# Crystals of space group Immm that contain phosphorus compared by formation energy and volume per atom

Each row of the table belongs to one of 7 crystals of space group Immm that contain phosphorus and shows its formation energy and volume per atom, as MACE calculates them with MACE-MPA-0.

| crystal | formation energy (eV/atom) | volume per atom (Å³) |
|---|---|---|
| RuP2 | -0.226 | 15.0 |
| TaNb2P3 | -0.554 | 15.1 |
| Ta2Nb3P5 | -0.560 | 16.0 |
| KNi2Sb2P2 | -0.250 | 23.0 |
| Y3As2P | -1.581 | 24.2 |
| Y3SbP2 | -1.430 | 25.1 |
| Y3Sb2P | -1.284 | 27.4 |

The smallest volume per atom belongs to RuP2 (15.0 Å³), the largest volume per atom to Y3Sb2P (27.4 Å³). Crystals with a larger volume per atom mostly have a lower formation energy. The tendency does not hold for Y3Sb2P and Y3As2P. Although Y3Sb2P has a larger volume per atom (27.4 Å³ against 24.2 Å³), its formation energy is higher than that of Y3As2P (-1.284 eV/atom against -1.581 eV/atom). Crystals that contain yttrium, 3 in this table, reach a mean volume per atom of 25.6 Å³, while the others average 17.3 Å³.